The table below lists density, mean nearest-neighbour distance and lattice parameter c for 9 crystals of the NiAs type. These are calculated values, obtained with r2SCAN+rVV10 using VASP.

```
crystal  density (g/cm³)  mean nearest-neighbour distance (Å)  c (Å)
GeTe               6.183                                 3.00  7.272
PbS                7.470                                 2.99  7.323
SnS                5.124                                 2.91  7.310
GeS                4.354                                 2.72  6.719
ZnSe               6.380                                 2.66  6.110
NiAs               7.943                                 2.42  4.994
NiS                5.782                                 2.36  5.199
TaN               15.057                                 2.23  5.896
TcN                9.721                                 2.15  5.686
```

The lattice parameter c and the mean nearest-neighbour distance broadly move together here. A larger lattice parameter c usually means a larger mean nearest-neighbour distance, though not in every case. An example that does not fit is TaN against NiAs: 5.896 Å against 4.994 Å in lattice parameter c, but 2.23 Å against 2.42 Å in mean nearest-neighbour distance, so the mean nearest-neighbour distance of TaN is smaller. The largest mean nearest-neighbour distance in the table belongs to GeTe (3.00 Å), and the smallest to TcN (2.15 Å). In GeS 2.72 Å, SnS 2.91 Å, PbS 2.99 Å, where only one element moves down its group, the mean nearest-neighbour distance goes up at each step.